**Calculated change in volume per atom, density of states near the Fermi level and distance to the site's neighbours for point defects in crystals that contain tantalum**

For 11 point defects in crystals that contain tantalum, change in volume per atom, density of states near the Fermi level and distance to the site's neighbours were calculated with rev-vdW-DF2 using CP2K. The results are tabulated below.

```
crystal     crystal structure                                            defect  change in volume (%)  DOS within 0.4 eV of the Fermi level (states/eV per atom)  mean distance to neighbours (Å)
TaWSe2S2                 P3m1                                             25% P                −2.940                                                       0.28                           2.3249
Hf2Ta3C5                 R-3m                                             20% O                −0.055                                                       0.35                           2.3287
TaMoSe2S2                 R3m                         P-doped, cell of 24 atoms                −1.121                                                       0.47                           2.4530
TaSe2                     R3m                                             25% P                −3.933                                                       0.43                           2.4636
TaMo3Se2S6                 Pm                                          16.7% As                 0.966                                                       0.37                           2.6107
ZrHfTa2Se8               P2/m                                          6.25% As                −0.265                                                       0.37                           2.6277
TaMoSe3S                 P3m1  8.33% As, +1% biaxial strain in the (0001) plane                 0.049                                                       0.42                           2.6485
TaWTe2Se2                P3m1                                           12.5% I                −1.051                                                       0.50                           2.8026
TaWS4                   P-3m1                                          12.5% As                 0.654                                                       0.33                           2.8054
TaSnSe4                 P-3m1                        Sb-doped, cell of 24 atoms                 3.936                                                       0.24                           2.8160
TaW3Se8                  Pmm2                                          6.25% Bi                 2.633                                                       0.25                           3.0085
```

The change in volume per atom is largest for Sb-doped TaSnSe4, at 3.936 %, and smallest for TaSe2 with 25% P, at −3.933 %. In most cases, the distance to the site's neighbours increases as the change in volume per atom does. Against this tendency, TaMo3Se2S6 with 16.7% As has a larger change in volume per atom than TaWTe2Se2 with 12.5% I (0.966 % against −1.051 %) and still a smaller distance to the site's neighbours (2.6107 Å against 2.8026 Å). Hf2Ta3C5 with 20% O is a further exception: its change in volume per atom is larger than that of TaSe2 with 25% P (−0.055 % against −3.933 %), yet its distance to the site's neighbours is smaller (2.3287 Å against 2.4636 Å).